All values in the table were calculated with PBEsol using VASP. They cover the density, formation energy and volume per atom of 19 crystals of three elements.

```json
[
  {"crystal": "KScS2 (R-3m)", "density (g/cm³)": 2.76, "formation energy (eV/atom)": -1.803, "volume per atom (Å³)": 22.3},
  {"crystal": "La4B2N5 (C2/m)", "density (g/cm³)": 6.72, "formation energy (eV/atom)": -1.467, "volume per atom (Å³)": 14.5},
  {"crystal": "LaAlS3 (R-3c)", "density (g/cm³)": 4.37, "formation energy (eV/atom)": -1.612, "volume per atom (Å³)": 19.9},
  {"crystal": "NdCrO3 (cubic perovskite)", "density (g/cm³)": 7.45, "formation energy (eV/atom)": -2.749, "volume per atom (Å³)": 10.9},
  {"crystal": "Hf2CN (P-6m2)", "density (g/cm³)": 13.46, "formation energy (eV/atom)": -1.376, "volume per atom (Å³)": 11.8},
  {"crystal": "Fe2AsI (R3m)", "density (g/cm³)": 6.47, "formation energy (eV/atom)": 0.167, "volume per atom (Å³)": 20.1},
  {"crystal": "ZrSiC2 (P4/mmm)", "density (g/cm³)": 5.34, "formation energy (eV/atom)": 0.197, "volume per atom (Å³)": 11.1},
  {"crystal": "Ge2SnS3 (I4/mmm)", "density (g/cm³)": 4.81, "formation energy (eV/atom)": -0.309, "volume per atom (Å³)": 20.7},
  {"crystal": "TaVFe2 (P4/mmm)", "density (g/cm³)": 11.44, "formation energy (eV/atom)": -0.182, "volume per atom (Å³)": 12.5},
  {"crystal": "GdCo2Ge2 (I4/mmm)", "density (g/cm³)": 9.05, "formation energy (eV/atom)": -0.675, "volume per atom (Å³)": 15.4},
  {"crystal": "ZrMo2N3 (Cmc2_1)", "density (g/cm³)": 8.54, "formation energy (eV/atom)": -0.956, "volume per atom (Å³)": 10.5},
  {"crystal": "ZnCdTe2 (Cm)", "density (g/cm³)": 5.80, "formation energy (eV/atom)": -0.381, "volume per atom (Å³)": 31.0},
  {"crystal": "CoNi4Si5 (Cmmm)", "density (g/cm³)": 6.64, "formation energy (eV/atom)": -0.426, "volume per atom (Å³)": 10.9},
  {"crystal": "CuAu2Sn3 (Cm)", "density (g/cm³)": 10.65, "formation energy (eV/atom)": -0.161, "volume per atom (Å³)": 21.1},
  {"crystal": "GaCd3Pt2 (Pn-3m)", "density (g/cm³)": 10.84, "formation energy (eV/atom)": -0.226, "volume per atom (Å³)": 20.4},
  {"crystal": "ZrAl8Co4 (I4/mmm)", "density (g/cm³)": 5.14, "formation energy (eV/atom)": -0.534, "volume per atom (Å³)": 13.5},
  {"crystal": "Hg6SeS5 (P-3m1)", "density (g/cm³)": 9.60, "formation energy (eV/atom)": -0.063, "volume per atom (Å³)": 20.8},
  {"crystal": "GaB2As3 (Imm2)", "density (g/cm³)": 5.39, "formation energy (eV/atom)": -0.008, "volume per atom (Å³)": 16.2},
  {"crystal": "Zn3SeS2 (R3)", "density (g/cm³)": 4.63, "formation energy (eV/atom)": -0.754, "volume per atom (Å³)": 20.3}
]
```

Of all entries, the volume per atom is largest for ZnCdTe2, at 31.0 Å³, and smallest for ZrMo2N3, at 10.5 Å³. Density and volume per atom show no consistent trend with respect to each other here. Density equals the mean atomic mass divided by the volume per atom. With mass in u and volume in Å³, multiplying by 1.6605 gives g/cm³.